Below you'll find 15 crystals of space group P4/nmm with their c/a ratio and volume per atom. These are calculated values. The method was PBEsol, run in the unnamed plane-wave code. The mean atomic mass is simply taken from the composition.

```
crystal   c/a  mean atomic mass (u)  volume per atom (Å³)
LaTeCl   1.83                   101                  27.4
ZrSnTe   2.15                   113                  23.7
LaAgSO   2.20                    74                  18.0
HfSiSe   2.31                    95                  17.6
NaFeAs   1.77                    51                  17.1
BeS      1.63                    21                  16.8
LaFeAsO  2.14                    71                  16.7
MnGaGe   1.48                    66                  14.4
MnAlGe   1.51                    52                  14.4
BiOF     1.65                    81                  14.3
LiFeAs   1.62                    46                  14.0
YOF      1.42                    41                  13.1
LiFeP    1.60                    31                  12.9
Fe2As    1.61                    62                  12.2
Co2Si    1.67                    49                  11.0
```

The largest c/a ratio belongs to HfSiSe, with 2.31. The smallest belongs to YOF, with 1.42. Crystals with a larger volume per atom mostly have a larger c/a ratio as well. It is a tendency, not a strict rule. Against this, MnGaGe has a larger volume per atom than Co2Si (14.4 Å³ against 11.0 Å³). Its c/a ratio, 1.48, is smaller than that of Co2Si, 1.67. For the 3 crystals that contain lanthanum, I get a mean c/a ratio of 2.06. The remaining ones give 1.70. BeS and LaFeAsO have nearly the same volume per atom, 16.8 Å³ and 16.7 Å³. Their c/a ratio differs clearly, 1.63 against 2.14.